Formation energy, linear thermal expansion coefficient at 300 K and elastic constant C44 in crystals that contain strontium

The table lists formation energy, linear thermal expansion coefficient at 300 K and elastic constant C44 for 11 crystals that contain strontium. All values were calculated with PBEsol in VASP.

```
crystal     structure  formation energy (eV/atom)  linear thermal expansion at 300 K (×10⁻⁶/K)  C44 (GPa)
SrNi2Ge2       I4/mmm                      -0.550                                         18.4         42
SrAl2     cubic Laves                      -0.278                                         17.6         42
SrAlSiH          P3m1                      -0.471                                         13.0         45
SrAs2O6         P-31m                      -1.897                                          6.1         48
SrPd2P2        I4/mmm                      -0.894                                         15.2         69
SrCuO2         P4/mmm                      -1.812                                         13.2         54
Sr2Bi          I4/mmm                      -0.795                                         20.2         17
SrZn2N2         P-3m1                      -0.395                                         12.0         86
SrTe        rock salt                      -1.735                                         15.2         15
Sr2IN            R-3m                      -1.259                                         16.9         26
SrSi2        I4_1/amd                      -0.430                                         14.1         46
```

SrZn2N2 has the highest elastic constant C44 in the table, at 86 GPa. SrTe has the lowest elastic constant C44, at 15 GPa. Look at elastic constant C44 and linear thermal expansion coefficient at 300 K side by side. A higher elastic constant C44 usually comes with a smaller linear thermal expansion coefficient at 300 K. SrNi2Ge2 goes against this. Its elastic constant C44 is higher than that of SrTe, 42 GPa against 15 GPa. Yet its linear thermal expansion coefficient at 300 K is larger: 18.4 ×10⁻⁶/K against 15.2 ×10⁻⁶/K.